Computed maximum atomic spin moments for crystals of four elements

The table below lists the maximum atomic spin moments of 17 crystals of four elements, calculated with PBE in CP2K. Before these calculations, the structures had been relaxed with a different method, rev-vdW-DF2. The formula alone determines the mean atomic mass, so that column is not a result of the calculations.

```
crystal	structure	max. spin moment of an atom (μB)	mean atomic mass (u)
FeReSe2S2	P3m1	0.0	77.35
ZrPtMoSe6	R3	0.0	95.12
TiSi2SnC2	P3m1	0.1	41.13
TiSi5SnC5	P3m1	0.3	30.59
V2WMoO8	P-6m2	0.8	42.47
ReSnSeS3	P3m1	0.9	80.01
ReSnSe2S2	P3m1	0.9	87.83
VMo3Te7S	P3m1	1.2	105.34
VMo3Te3Se5	P3m1	1.2	93.04
VMoTe3Se	P3m1	1.3	101.44
V3WTe2Se6	P3m1	1.3	88.81
ZrVSnSe6	P3m1	1.8	81.63
Ti2CrSe4S2	P3m1	2.9	58.64
TaNbCr2Se8	Pm	3.0	84.13
Cr2PtTe4Se2	P3m1	3.3	107.49
Cr4Se3Cl4O	Pmm2	3.5	50.22
Cr4Te3Cl4O	Pmm2	3.8	62.38
```

Take the 5 crystals that contain chromium. Their mean maximum atomic spin moment is 3.3 μB, against 0.8 μB for the others. Sorting by mean atomic mass does not sort the crystals by maximum atomic spin moment in any clear way, so the two seem unrelated in this table.

Not all of these crystals may be possible to make, and calculations of this kind cannot decide that. Some exist only on paper.